### Results for crystals of space group Pm-3m: elastic constant C44, Young's modulus and volume per atom

We calculated the elastic constant C44, Young's modulus and volume per atom of 9 crystals of space group Pm-3m with MACE-MPA-0, using MACE. The results are collected in the table.

| crystal | C44 (GPa) | Young's modulus (GPa) | volume per atom (Å³) |
|---|---|---|---|
| TaO | 86.70 | 247.25 | 12.790 |
| Y3InO | 49.43 | 114.19 | 22.435 |
| Mn3GaC | 88.90 | 229.95 | 11.548 |
| Li3TlTe3 | 7.70 | 28.02 | 31.875 |
| Ca3SbN | 47.54 | 106.35 | 23.074 |
| Ca3BiN | 43.54 | 94.19 | 23.833 |
| Ca3AsN | 46.11 | 112.03 | 21.649 |
| Ba3GeTe4 | 9.81 | 41.35 | 40.694 |
| Hf3WC4 | 195.86 | 525.07 | 11.896 |

As a tendency, a higher elastic constant C44 went with a higher Young's modulus in this table. Comparing Mn3GaC with TaO gave an exception. Mn3GaC had a higher elastic constant C44, 88.90 GPa against 86.70 GPa, and still a Young's modulus that was lower, 229.95 GPa against 247.25 GPa. In the series Ca3AsN 46.11 GPa, Ca3SbN 47.54 GPa, Ca3BiN 43.54 GPa, where one element moved down its group, the elastic constant C44 did not change in one direction throughout. Of the crystals in the table, Hf3WC4 had the highest elastic constant C44 (195.86 GPa) and Li3TlTe3 the lowest elastic constant C44 (7.70 GPa).